## Calculated elastic constant C33 and Grüneisen parameter of crystals that contain rhodium

For 6 crystals that contain rhodium, we calculated the elastic constant C33 and Grüneisen parameter with PET-OMAD-S, using UPET 0.3.1. The results are collected in the table below.

```
crystal   structure  C33 (GPa)  Grüneisen parameter at 300 K
NbRh         P4/mmm     349.52                           2.8
CaRh2Ge2     I4/mmm     161.32                           1.6
CaRh2Si2     I4/mmm     182.92                           1.5
BaRh2P2      I4/mmm     118.36                           1.1
Al2NiRh      P4/mmm     202.12                           2.0
RhTe      NiAs type     210.17                           2.5
```

Among these crystals, NbRh has the highest elastic constant C33, 349.52 GPa, and BaRh2P2 the lowest, 118.36 GPa. Crystals with a higher elastic constant C33 tend to have a larger Grüneisen parameter as well, although the trend is not strict. CaRh2Si2 runs against this trend. Its elastic constant C33 is higher than that of CaRh2Ge2 (182.92 GPa against 161.32 GPa), yet its Grüneisen parameter is smaller (1.5 against 1.6).